## Results for point defects in crystals that contain tantalum: change in volume per atom and distance to the site's neighbours

The table below gives the change in volume per atom and distance to the site's neighbours of 18 point defects in crystals that contain tantalum. All values were calculated with PET-OMat-S in UPET 0.3.1.

| crystal | crystal structure | defect | change in volume (%) | mean distance to neighbours (Å) |
|---|---|---|---|---|
| Ta2VSi3C6 | P3m1 | 16.7% N | -1.44 | 1.94 |
| TaCrAlC | P-3m1 | 25% Ti | -0.75 | 2.09 |
| NaLiTa2O6 | R3 | Mo-doped, cell of 40 atoms | -0.43 | 1.99 |
| TaAlCo2 | Heusler | W-doped, cell of 32 atoms | -0.37 | 2.54 |
| Ba2TaRuO6 | Fm-3m | Mo-doped, cell of 40 atoms | -0.36 | 2.01 |
| Ta3NbN4O4 | Cm | Mo-doped, cell of 48 atoms | -0.09 | 2.05 |
| Ti2Ta2NbC5 | R3m | 16.7% W | 0.07 | 2.20 |
| TaNbCo4 | F-43m | Ni-doped, cell of 24 atoms | 0.14 | 2.38 |
| TaN | WC type | 12.5% Nb | 0.15 | 2.25 |
| LiTaO3 | R3c | 12.5% Te | 0.18 | 2.04 |
| TaNb3N4 | P-6m2 | Hf-doped, cell of 32 atoms | 0.47 | 2.26 |
| TaNbCo6 | P4/mmm | 4.17% Cu | 0.50 | 2.60 |
| TaGaCd2P4 | Pmm2 | Ge-doped, cell of 32 atoms | 0.58 | 2.63 |
| Ta2O5 | Cmmm | 10% N | 0.91 | 2.09 |
| TaNbP2 | Imm2 | 16.7% Si | 0.99 | 2.60 |
| TiTaW2 | P2/m | 6.25% Bi | 1.67 | 3.06 |
| TiTa2Nb3N6 | P3m1 | 4.17% Cl | 1.84 | 2.35 |
| Na2TaNbO6 | C2 | 16.7% Hg | 4.12 | 2.60 |

Crystals with a larger distance to the site's neighbours mostly have a larger change in volume per atom as well. Compare W-doped TaAlCo2 with Ta2O5 with 10% N. The distance to the site's neighbours of W-doped TaAlCo2 is larger (2.54 Å against 2.09 Å), while its change in volume per atom is smaller (-0.37 % against 0.91 %), contrary to the tendency. TaNbCo6 with 4.17% Cu and TiTa2Nb3N6 with 4.17% Cl form a further exception. Of the two, TaNbCo6 with 4.17% Cu has the larger distance to the site's neighbours, 2.60 Å versus 2.35 Å for TiTa2Nb3N6 with 4.17% Cl. Its change in volume per atom, however, is smaller: 0.50 % for TaNbCo6 with 4.17% Cu and 1.84 % for TiTa2Nb3N6 with 4.17% Cl. No crystal in the table exceeds the distance to the site's neighbours of TiTaW2 with 6.25% Bi, which is 3.06 Å, and none falls below that of Ta2VSi3C6 with 16.7% N, which is 1.94 Å.